# Density of states near the Fermi level and change in volume per atom across point defects in crystals that contain selenium

r2SCAN calculations in the unnamed code gave the density of states near the Fermi level and change in volume per atom listed here for 10 point defects in crystals that contain selenium.

| crystal | crystal structure | defect | DOS within 0.4 eV of the Fermi level (states/eV per atom) | change in volume (%) |
|---|---|---|---|---|
| Cu2GeSe3 | Imm2 | Al-doped, cell of 30 atoms | 0.244 | -0.499 |
| Rh3Se8 | R-3 | Ga-doped, cell of 33 atoms | 0.350 | 1.231 |
| Ti5Se4 | I4/m | S-doped, cell of 27 atoms | 0.742 | -0.784 |
| Cu3SbSe4 | I-42m | W-doped, cell of 32 atoms | 0.289 | -1.171 |
| Sn4TeSe2S5 | Cm | As-doped, cell of 24 atoms | 0.162 | 0.637 |
| Cu3AsSe4 | I-42m | Br-doped, cell of 32 atoms | 0.394 | 0.994 |
| KNi2Se2 | I4/mmm | Mg-doped, cell of 25 atoms | 0.923 | 3.039 |
| Ni3Se4 | C2/m | 6.25% S | 0.611 | -0.949 |
| Sn5Se7 | C2/m | 6.67% Bi | 0.287 | -0.377 |
| In2Ni3Se2 | R-3m | N-doped, cell of 28 atoms | 0.448 | -2.700 |

The change in volume per atom ranges from -2.700 % for N-doped In2Ni3Se2 to 3.039 % for Mg-doped KNi2Se2. There is no clear link between change in volume per atom and density of states near the Fermi level here.